### Results for band gap, mean nearest-neighbour distance and net spin moment per atom of crystals that contain cadmium

This table contains 8 crystals that contain cadmium. Their band gap, mean nearest-neighbour distance and net spin moment per atom were computed in VASP with LDA. The values of mean atomic mass were obtained from the formula, not from the calculations.

```
crystal,structure,band gap (eV),mean nearest-neighbour distance (Å),mean atomic mass (u),net moment per atom (μB)
ErCd,CsCl type,0.00,3.153,139.83,1.163
MnCd2NiO4,P3m1,0.00,1.983,50.31,0.788
MnCdTeSe,R-3m,0.00,2.654,93.48,0.806
Mg2Zn4CdCuO8,Pm,0.00,1.953,38.38,0.058
MnCd4S5,R3m,0.00,2.453,66.49,0.500
ZnCdNi4O8,F-43m,0.00,1.933,38.61,0.245
Zn4CdCoO6,R3,0.00,1.954,44.07,0.258
BaVCdO4,I4mm,0.00,2.054,52.10,0.109
```

Where the mean atomic mass is higher, the mean nearest-neighbour distance is mostly larger too. Against the trend, a higher mean atomic mass is found for ZnCdNi4O8 than for Mg2Zn4CdCuO8 (38.61 u and 38.38 u), whereas the mean nearest-neighbour distance of ZnCdNi4O8 is smaller: 1.933 Å, compared with 1.953 Å. The mean nearest-neighbour distance ranges from 1.933 Å for ZnCdNi4O8 to 3.153 Å for ErCd. Calculated with LDA, band gaps usually come out smaller than measured ones.